**Results for crystals of space group P2/m that contain sulfur: maximum zone-centre phonon frequency without LO shift and lattice parameter b**

For 16 crystals of space group P2/m that contain sulfur, the maximum zone-centre phonon frequency without LO shift and lattice parameter b were calculated with PBE+D3(BJ) in VASP 6.6.1. The results are given in the following table. It should be kept in mind that these calculations do not show whether every crystal listed can be made. Some are known only on paper.

| crystal | max. phonon at Γ, no LO shift (cm⁻¹) | b (Å) |
|---|---|---|
| SiSnSe2S2 | 424.26 | 3.578 |
| HfNbS4 | 363.17 | 3.440 |
| HfMoS4 | 361.23 | 3.365 |
| HfPtS4 | 347.12 | 3.589 |
| HfTiS4 | 346.84 | 3.492 |
| TiPtS4 | 341.54 | 3.480 |
| ZrHf2TiS8 | 339.82 | 3.556 |
| Hf2PtSnS8 | 335.27 | 3.605 |
| TiSnSe2S2 | 330.06 | 3.574 |
| ZrHfS4 | 328.50 | 3.618 |
| HfSnS4 | 326.36 | 3.623 |
| GeSnSe2S2 | 323.63 | 3.637 |
| HfPtSe2S2 | 320.03 | 3.661 |
| NbPtSe2S2 | 316.54 | 3.543 |
| HfSnSe2S2 | 303.26 | 3.690 |
| SnSeS | 302.76 | 3.757 |

The largest lattice parameter b in the table belongs to SnSeS (3.757 Å). The smallest belongs to HfMoS4 (3.365 Å). The lattice parameter b tends to decrease as the maximum zone-centre phonon frequency without LO shift increases. Crystals whose maximum zone-centre phonon frequency without LO shift is higher mostly show a smaller lattice parameter b. One exception is SiSnSe2S2, compared with TiPtS4. Although the maximum zone-centre phonon frequency without LO shift of SiSnSe2S2 is higher (424.26 cm⁻¹ against 341.54 cm⁻¹), its lattice parameter b (3.578 Å) is larger than that of TiPtS4 (3.480 Å). Averaged over the 7 crystals that contain tin, the lattice parameter b is 3.638 Å. For the others, the average is 3.527 Å.